### Crystals that contain niobium and their calculated formation energy and mean nearest-neighbour distance

The following table gives formation energy and mean nearest-neighbour distance for 16 crystals that contain niobium. The values were obtained from PBEsol calculations performed with VASP.

```
crystal     structure  formation energy (eV/atom)  mean nearest-neighbour distance (Å)
KCaZrNbO6       F-43m                     -2.9636                               2.1614
KNb2BiO6         Amm2                     -2.2299                               2.1050
NbMo3O8          C2/m                     -2.1652                               1.9712
Ti2NbN3          Pmmm                     -1.7095                               2.1209
TiTaNbN3         I4mm                     -1.4303                               2.1233
TiNbSe4        Pmn2_1                     -0.8564                               2.5203
Zr3Nb5Si8          Pm                     -0.7750                               2.5268
NbMoN2       I4_1/amd                     -0.7439                               2.1541
Ti3NbSi4         Pmmm                     -0.5694                               2.5877
Zr2HfNbSi4       Pmmm                     -0.5531                               2.6682
NbVWS8             Cm                     -0.4102                               2.1890
NbCoSi2        P4/mmm                     -0.3811                               2.5960
TaNbSe5          I4mm                     -0.2192                               2.4264
NbMo             Cmmm                     -0.0867                               2.7527
Nb6InPb          Pm-3                      0.0264                               2.7063
TaNbAl2       Heusler                      0.0411                               2.7697
```

Among the crystals listed, TaNbAl2 has the largest mean nearest-neighbour distance (2.7697 Å) and NbMo3O8 the smallest (1.9712 Å). In general, the formation energy is higher where the mean nearest-neighbour distance is larger, although the trend is not strict. The tendency does not hold for KCaZrNbO6 compared with Ti2NbN3. Although the mean nearest-neighbour distance of KCaZrNbO6 is larger, 2.1614 Å as opposed to 2.1209 Å, its formation energy of -2.9636 eV/atom is lower than the -1.7095 eV/atom of Ti2NbN3. A further exception concerns Zr3Nb5Si8 and NbVWS8. Zr3Nb5Si8 has the larger mean nearest-neighbour distance (2.5268 Å against 2.1890 Å), yet its formation energy (-0.7750 eV/atom) is lower than that of NbVWS8 (-0.4102 eV/atom). A close agreement in mean nearest-neighbour distance between KCaZrNbO6 (2.1614 Å) and NbVWS8 (2.1890 Å) is not reflected in their formation energy, which is -2.9636 eV/atom for KCaZrNbO6 and -0.4102 eV/atom for NbVWS8.